**The Young's modulus, band gap and Debye temperature of crystals that contain nitrogen**

Using VASP 6.6.1 at the PBEsol level, we obtain the Young's modulus, band gap and Debye temperature for 8 crystals that contain nitrogen. The table below summarizes them.

| crystal | structure | Young's modulus (GPa) | band gap (eV) | elastic Debye temperature (K) |
|---|---|---|---|---|
| Li4IN | R-3m | 57.7 | 1.632 | 367.15 |
| W3P2N | R32 | 264.8 | 0.000 | 386.00 |
| LaCN2F | Cmcm | 108.6 | 2.596 | 403.03 |
| HfTiN | Pmn2_1 | 274.4 | 0.000 | 459.96 |
| YScAl2N4 | P-42m | 127.3 | 1.705 | 494.11 |
| Ta2VN3 | P-6 | 447.5 | 0.000 | 582.34 |
| ZnMoN2 | P6_3/mmc | 300.9 | 0.225 | 586.42 |
| VWN2 | P-6m2 | 598.1 | 0.000 | 712.71 |

As a rule, though not without exception, the crystals with the higher Young's modulus show the smaller band gap. Compare ZnMoN2 with W3P2N. The Young's modulus of ZnMoN2 is higher (300.9 GPa against 264.8 GPa), while its band gap is larger (0.225 eV against 0.000 eV).

Band gaps calculated with PBEsol are usually smaller than measured ones.